Listed below are 15 crystals of two elements. For each, the bulk modulus and density were calculated with PET-OMat-S, using UPET 0.3.1.

```json
[
  {"crystal": "MnFe3 (Pmm2)", "bulk modulus (GPa)": 227, "density (g/cm³)": 9.1},
  {"crystal": "Cu3Ir (Cu3Au type)", "bulk modulus (GPa)": 181, "density (g/cm³)": 12.6},
  {"crystal": "Ta3Nb (Fm-3m)", "bulk modulus (GPa)": 180, "density (g/cm³)": 14.4},
  {"crystal": "ZrO2 (P4_2/nmc)", "bulk modulus (GPa)": 169, "density (g/cm³)": 5.9},
  {"crystal": "Al2Ru (Cmcm)", "bulk modulus (GPa)": 161, "density (g/cm³)": 6.1},
  {"crystal": "Hf3Ni4 (R-3)", "bulk modulus (GPa)": 157, "density (g/cm³)": 12.1},
  {"crystal": "Gd2O3 (P-3m1)", "bulk modulus (GPa)": 137, "density (g/cm³)": 8.3},
  {"crystal": "V3S2 (R32)", "bulk modulus (GPa)": 136, "density (g/cm³)": 5.0},
  {"crystal": "HfSi2 (P6_422)", "bulk modulus (GPa)": 131, "density (g/cm³)": 8.0},
  {"crystal": "CoGe2 (rutile)", "bulk modulus (GPa)": 111, "density (g/cm³)": 6.6},
  {"crystal": "SbAs3 (Pm)", "bulk modulus (GPa)": 41, "density (g/cm³)": 5.8},
  {"crystal": "CdTe (P3_121)", "bulk modulus (GPa)": 39, "density (g/cm³)": 6.2},
  {"crystal": "Li2S (P6_3/mmc)", "bulk modulus (GPa)": 39, "density (g/cm³)": 1.6},
  {"crystal": "Na9Si4 (P6_3/mmc)", "bulk modulus (GPa)": 20, "density (g/cm³)": 1.7},
  {"crystal": "SrCa (Pmma)", "bulk modulus (GPa)": 14, "density (g/cm³)": 2.2}
]
```

MnFe3 has the highest bulk modulus, with 227 GPa. SrCa has the lowest, with 14 GPa. The bulk modulus and the density tend to rise together. Where the bulk modulus is higher, the density is mostly higher too. ZrO2 and HfSi2 go against this tendency. ZrO2 has the higher bulk modulus of the two (169 GPa against 131 GPa). Yet its density is lower (5.9 g/cm³ against 8.0 g/cm³). Likewise, V3S2 runs against the tendency when compared with CdTe. Its bulk modulus of 136 GPa is higher than the 39 GPa of CdTe. Its density of 5.0 g/cm³ is lower than the 6.2 g/cm³ of CdTe.